Computed density, density of states near the Fermi level and net spin moment per atom for a set of crystals of two elements

For 9 crystals of two elements, the density, density of states near the Fermi level and net spin moment per atom were determined by calculation. The method was PBEsol and the code was GPAW.

| crystal | density (g/cm³) | DOS within 0.2 eV of the Fermi level (states/eV per atom) | net moment per atom (μB) |
|---|---|---|---|
| Fe3Si (Fm-3m) | 7.6 | 0.8 | 1.2 |
| FeW3 (Fm-3m) | 17.3 | 0.6 | 0.5 |
| CoCu3 (Fm-3m) | 9.2 | 1.4 | 0.3 |
| VO2 (P4_2/mnm) | 4.7 | 0.5 | 0.3 |
| MnCo (CsCl type) | 8.5 | 0.9 | 2.0 |
| GaRu2 (P6_3/mmc) | 10.9 | 1.1 | 0.4 |
| FeSi (rock salt) | 5.5 | 1.4 | 0.6 |
| FeMo2 (CdI2 type) | 9.7 | 0.7 | 0.8 |
| FeAu3 (Cu3Au type) | 16.5 | 1.5 | 0.8 |

For the crystals listed, knowledge of the density gives little indication of the density of states near the Fermi level. Across the table, the density spans from 4.7 g/cm³ in VO2 up to 17.3 g/cm³ in FeW3.